**Computed ionisation energy, electron affinity and band gap of selected single layers**

Here we collect calculated ionisation energy, electron affinity and band gap for 9 single layers. The calculations used PBEsol and were run in SIESTA. Before these calculations, the structures were relaxed with a different method, PBE+D3(BJ).

| crystal | ionisation energy (eV) | electron affinity (eV) | band gap (eV) |
|---|---|---|---|
| MoS2 | 6.0 | 4.2 | 1.796 |
| PtS2 | 6.5 | 4.7 | 1.790 |
| WMo2S6 | 6.0 | 4.3 | 1.728 |
| WMoSe4 | 5.4 | 3.8 | 1.593 |
| NbSe2Br2 | 5.2 | 4.2 | 1.041 |
| ZrHfS4 | 6.4 | 5.4 | 1.003 |
| ZrSe2 | 5.6 | 5.2 | 0.374 |
| HfSn2Se6 | 6.0 | 5.7 | 0.305 |
| HfSnS4 | 6.4 | 6.2 | 0.189 |

The electron affinity and the band gap tend to move in opposite directions here: a larger electron affinity usually comes with a smaller band gap. PtS2 and NbSe2Br2 go against this trend. PtS2 has the larger electron affinity of the two (4.7 eV against 4.2 eV), yet its band gap (1.790 eV) is larger than that of NbSe2Br2 (1.041 eV). The mean band gap is 1.706 eV for the 3 crystals that contain molybdenum and 0.784 eV for all others.